## Density, band gap and volume per atom of crystals that contain magnesium

For 11 crystals that contain magnesium, the density, band gap and volume per atom were calculated with vdW-DF-C09, using SIESTA 5.4.2, and the results are collected in the following table.

```
crystal,density (g/cm³),band gap (eV),volume per atom (Å³)
Mg3ZnO4 (C2/m),4.39,3.2,9.6
Mg2GeO4 (spinel),4.27,2.9,10.3
Mg3ZnGe2O8 (R-3m),4.72,2.1,10.3
MgZnO2 (Ima2),4.20,1.8,12.0
Mg2HfTiO6 (P4/mmm),5.04,0.9,12.2
MgSnO2 (P4mm),4.32,1.3,16.8
MgAg (CsCl type),6.18,0.0,17.8
MgTa3 (Pm-3n),13.11,0.0,18.0
Mg10GaBi (C2),3.18,0.0,22.7
MgTiSe3 (P4mm),3.78,0.3,27.1
Cs2Mg2SbP (P4mm),4.12,1.0,31.4
```

The volume per atom is largest for Cs2Mg2SbP, at 31.4 Å³, and smallest for Mg3ZnO4, at 9.6 Å³. The volume per atom and the band gap move in opposite directions in most cases, though not in every pair of crystals. One departure concerns Cs2Mg2SbP and MgAg. With a volume per atom of 31.4 Å³, Cs2Mg2SbP exceeds MgAg (17.8 Å³), while its band gap, at 1.0 eV, is larger than that of MgAg, at 0.0 eV. The mean volume per atom is 11.9 Å³ among the 6 crystals that contain oxygen and 23.4 Å³ among those that do not.